# Net spin moment per atom and lattice parameter a for crystals with the spinel structure

Calculations with PBE in VASP supplied the net spin moment per atom and lattice parameter a shown here for 14 crystals with the spinel structure. Values of mean atomic mass follow from the formula alone.

| crystal | mean atomic mass (u) | net moment per atom (μB) | a (Å) |
|---|---|---|---|
| Al2CoO4 | 25 | 0.00 | 8.17 |
| ZnNi2O4 | 35 | 0.29 | 8.28 |
| Cr2FeO4 | 32 | 0.29 | 8.40 |
| AlNi2O4 | 30 | 0.43 | 8.17 |
| Ni2SiO4 | 30 | 0.57 | 8.12 |
| Cr2NiO4 | 32 | 0.57 | 8.34 |
| Cr2CuO4 | 33 | 0.71 | 8.37 |
| Cr2CuS4 | 42 | 0.72 | 9.85 |
| Cr2CuSe4 | 69 | 0.74 | 10.41 |
| ZnCr2Te4 | 97 | 0.85 | 11.43 |
| Cr2CdSe4 | 76 | 0.86 | 10.87 |
| ZnCr2O4 | 33 | 0.86 | 8.42 |
| GeFe2O4 | 35 | 1.14 | 8.45 |
| MnCr2S4 | 41 | 1.57 | 10.12 |

MnCr2S4 has the largest net spin moment per atom in the table, at 1.57 μB, and Al2CoO4 the smallest, at 0.00 μB. In general, a larger lattice parameter a goes with a larger net spin moment per atom in this table. For ZnNi2O4 (lattice parameter an 8.28 Å, net spin moment per atom 0.29 μB) and Ni2SiO4 (lattice parameter an 8.12 Å, net spin moment per atom 0.57 μB), the tendency fails: the larger lattice parameter a belongs to ZnNi2O4, yet its net spin moment per atom is smaller. Cr2FeO4 and GeFe2O4 have nearly the same lattice parameter a (8.40 Å and 8.45 Å) but clearly different net spin moment per atom: 0.29 μB against 1.14 μB. Along the series Cr2CuO4 0.71 μB, Cr2CuS4 0.72 μB, Cr2CuSe4 0.74 μB, only one element changes, moving down its group, and the net spin moment per atom rises at each step.